**A table of crystals that contain scandium with their formation energy and mean nearest-neighbour distance**

For this exercise, the formation energy and mean nearest-neighbour distance of 14 crystals that contain scandium were calculated with PET-OMat-S, using UPET, and collected in the table below.

| crystal | formation energy (eV/atom) | mean nearest-neighbour distance (Å) |
|---|---|---|
| BaSc2Zr (P-6m2) | 0.2732 | 3.2158 |
| ScFeTe3 (cubic perovskite) | 0.1221 | 2.7710 |
| Sc2Hf2CuAg3 (I4mm) | −0.1003 | 2.8845 |
| Na2ScBiSb (P4/nmm) | −0.1375 | 3.0970 |
| NaSc3HgAs4 (P-43m) | −0.5209 | 2.7149 |
| Sc2GaIn2N5 (C2/m) | −0.6391 | 2.2243 |
| Sc2CuSiN4 (P-6m2) | −0.7550 | 1.9570 |
| Y2Sc2In3N7 (Imm2) | −0.9246 | 2.3220 |
| YSc3In2N6 (C2/m) | −1.1325 | 2.2865 |
| ScAl2GaN4 (P3m1) | −1.2174 | 1.9466 |
| Sc2GeS4 (I-4m2) | −1.3440 | 2.5589 |
| Y6ScAlN8 (C2/m) | −1.6347 | 2.3573 |
| Sc7InN8 (R-3m) | −1.6812 | 2.2629 |
| YSc4AlN6 (Cm) | −1.7306 | 2.2122 |

The table showed a tendency for the mean nearest-neighbour distance to be larger in crystals whose formation energy was higher. This did not hold for Sc2GaIn2N5 and Sc2GeS4. Although the formation energy was higher for Sc2GaIn2N5 (−0.6391 eV/atom) than for Sc2GeS4 (−1.3440 eV/atom), the mean nearest-neighbour distance of Sc2GaIn2N5 (2.2243 Å) was smaller than that of Sc2GeS4 (2.5589 Å). We also recorded an exception for Sc2CuSiN4 against Y6ScAlN8. With formation energy values of −0.7550 eV/atom and −1.6347 eV/atom, Sc2CuSiN4 was the one with the higher formation energy, but its mean nearest-neighbour distance (1.9570 Å) was smaller than that of Y6ScAlN8 (2.3573 Å). For the 8 entries that contain nitrogen, the mean formation energy came to −1.2144 eV/atom, whereas the other entries gave −0.2846 eV/atom.

It should be kept in mind that calculations like these do not show whether all of these crystals can be made. Some exist only on paper.